Selected crystals of three elements: calculated Debye temperature, volume per atom and band gap

The 10 crystals of three elements below are listed with their Debye temperature, volume per atom and band gap, computed by vdW-DF-C09 in SIESTA.

```
crystal          structure  elastic Debye temperature (K)  volume per atom (Å³)  band gap (eV)
LiZnN         half-Heusler                         750.63                 9.656           0.60
Zn3CuO4              Pm-3m                         519.09                 9.489           0.00
LuGaO3    cubic perovskite                         516.54                10.890           2.95
ZrNF          half-Heusler                         512.35                11.540           3.13
TaCuO3                R-3c                         428.17                11.010           0.79
LaScO3               P-6m2                         368.16                18.460           1.27
ScZnGe               P-62m                         333.81                17.077           0.00
MgScAg2            Heusler                         295.93                18.447           0.00
SrInSn            P6_3/mmc                         204.48                30.619           0.00
Li2SiTe3              Imm2                         169.74                29.452           0.16
```

The Debye temperature is highest for LiZnN and lowest for Li2SiTe3, at 750.63 K and 169.74 K respectively. The table shows a broad inverse relation between Debye temperature and volume per atom: a higher Debye temperature usually accompanies a smaller volume per atom. An exception is LiZnN: its Debye temperature is higher than that of Zn3CuO4 (750.63 K against 519.09 K), yet its volume per atom is larger (9.656 Å³ against 9.489 Å³). The 3 crystals that contain zinc have a mean Debye temperature of 534.51 K, the remaining ones 356.48 K.